### Table of volume per atom, density and band gap for crystals that contain oxygen

For 10 crystals that contain oxygen, the volume per atom, density and band gap were calculated with PBEsol+D3 in GPAW. The results are listed in the table below.

| crystal | structure | volume per atom (Å³) | density (g/cm³) | band gap (eV) |
|---|---|---|---|---|
| MgO | rock salt | 9.2 | 3.64 | 4.8 |
| ZnO | rock salt | 9.6 | 7.08 | 0.9 |
| CaLi2GeO4 | I-42m | 10.7 | 3.69 | 4.1 |
| Lu2O3 | P-3m1 | 12.4 | 10.67 | 3.8 |
| AlO | I4/mmm | 12.8 | 2.78 | 2.6 |
| La2O3 | P-3m1 | 15.8 | 6.87 | 3.8 |
| Ca3SnO | Pm-3m | 21.4 | 3.96 | 0.0 |
| Ba3GeO | Pm-3m | 29.8 | 5.57 | 0.0 |
| Ba3SnO | Pm-3m | 31.2 | 5.82 | 0.0 |
| Ba3PbO | Pm-3m | 31.5 | 6.70 | 0.0 |

There is a general tendency for the volume per atom to be smaller where the band gap is larger. La2O3 and ZnO run against this tendency. Although the band gap of La2O3 is larger, 3.8 eV as against 0.9 eV, its volume per atom (15.8 Å³) is larger than that of ZnO (9.6 Å³). Of the crystals in the table, 3 contain barium. Their mean band gap is 0.0 eV, against 2.9 eV for the remaining crystals.